Below are 12 silicon-doped crystals with their change in volume per atom and substitution energy, each calculated with PBEsol using the unnamed plane-wave code.

```
crystal      crystal structure                      defect  change in volume (%)  substitution energy (eV)
Al2Ga2SbAs3               Amm2  Si-doped, cell of 48 atoms                  0.16                      1.71
V3Ge                     Pm-3n  Si-doped, cell of 32 atoms                 -0.43                     -0.53
In3AgP2Se2               P-4m2  Si-doped, cell of 32 atoms                  0.20                      1.34
Ca2SnO4                   Pbam  Si-doped, cell of 28 atoms                 -3.83                     -2.03
Mg6GaSb                   Pmm2  Si-doped, cell of 32 atoms                 -1.90                      0.64
Fe6Ge2B                  P-62m  Si-doped, cell of 27 atoms                 -0.94                     -0.75
AlAs                 rock salt  Si-doped, cell of 32 atoms                 -0.11                      0.76
Cu2HgGeS4               Pmn2_1  Si-doped, cell of 32 atoms                 -0.95                     -0.84
InCuTe2                  I-42d  Si-doped, cell of 32 atoms                 -0.91                      1.52
In4PN3                   P-43m  Si-doped, cell of 32 atoms                  0.68                      2.35
NbGa2SbO8                   Cm  Si-doped, cell of 48 atoms                 -0.56                     -1.21
GaCuSe2                  P-4m2  Si-doped, cell of 32 atoms                  0.27                      1.52
```

Of all entries, Si-doped In4PN3 has the largest change in volume per atom (0.68 %) and Si-doped Ca2SnO4 the smallest change in volume per atom (-3.83 %). The table shows a tendency for the change in volume per atom to be larger when the substitution energy is higher. Si-doped Mg6GaSb runs against this trend. Its substitution energy is higher than that of Si-doped NbGa2SbO8 (0.64 eV against -1.21 eV), yet its change in volume per atom is smaller (-1.90 % against -0.56 %). Each defect is neutral, and its energy counts atoms as exchanged with the pure elements.